### Calculated change in volume per atom and distance to the site's neighbours for point defects in crystals that contain indium

Below are the change in volume per atom and distance to the site's neighbours of 13 point defects in crystals that contain indium. All values were calculated with MACE-MPA-0 using MACE 0.3.16.

| crystal | crystal structure | defect | change in volume (%) | mean distance to neighbours (Å) |
|---|---|---|---|---|
| In3Sb2As | Imm2 | 16.7% Zn | -4.01 | 2.615 |
| ZnIn2SnAs4 | I-42m | Te-doped, cell of 32 atoms | 1.48 | 2.862 |
| InAlSb2 | R3m | 25% Si | -0.10 | 2.680 |
| InCu7O4 | C2/m | 12.5% N | -2.36 | 1.824 |
| InBP2 | P3m1 | Ge-doped, cell of 36 atoms | -1.34 | 2.430 |
| Al5InN6 | P3m1 | 16.7% O | 1.89 | 1.961 |
| Ga2InN3 | P3m1 | C-doped, cell of 36 atoms | 0.43 | 2.008 |
| LiIn2Ru | Heusler | Ge-doped, cell of 32 atoms | -0.67 | 2.630 |
| Ga2In2SbAs3 | R3m | 12.5% Sn | 1.59 | 2.778 |
| SrInSn | P6_3/mmc | 8.33% Hg | -0.16 | 3.131 |
| Sc6InN7 | C2/m | S-doped, cell of 28 atoms | 3.43 | 2.458 |
| In2PN | P-4m2 | Sn-doped, cell of 32 atoms | 0.12 | 2.344 |
| GaInSbAs | P3m1 | Al-doped, cell of 32 atoms | -1.35 | 2.602 |

None of the other crystals reaches the distance to the site's neighbours of SrInSn with 8.33% Hg, which is 3.131 Å, and none goes below that of InCu7O4 with 12.5% N, which is 1.824 Å. Put side by side, the distance to the site's neighbours and change in volume per atom values show no clear pattern. If we take only the 4 crystals that contain nitrogen, their mean distance to the site's neighbours is 2.193 Å, while the rest of the table averages 2.617 Å.